For 9 crystals of space group R32, the density, maximum atomic spin moment and mean nearest-neighbour distance were determined by calculation. The method was PBE and the code was GPAW.

\begin{tabular}{lrrr}
\hline
crystal & density (g/cm³) & max. spin moment of an atom (μB) & mean nearest-neighbour distance (Å) \\
\hline
LaCr2BO6 & 5.39 & 2.566 & 1.758 \\
VCrO3 & 4.94 & 2.796 & 1.987 \\
TiCo5 & 8.28 & 1.331 & 2.493 \\
LaNi2BO6 & 5.82 & 0.735 & 1.766 \\
Co3Au3O8 & 8.67 & 1.296 & 1.918 \\
TiCrO3 & 4.83 & 2.351 & 1.992 \\
FeNiO3 & 5.77 & 2.068 & 1.923 \\
Mn4S3O3 & 4.57 & 3.865 & 2.107 \\
CaHfRu2O6 & 7.64 & 0.744 & 2.045 \\
\hline
\end{tabular}

The data provide no clear evidence of a correlation between the maximum atomic spin moment and the mean nearest-neighbour distance.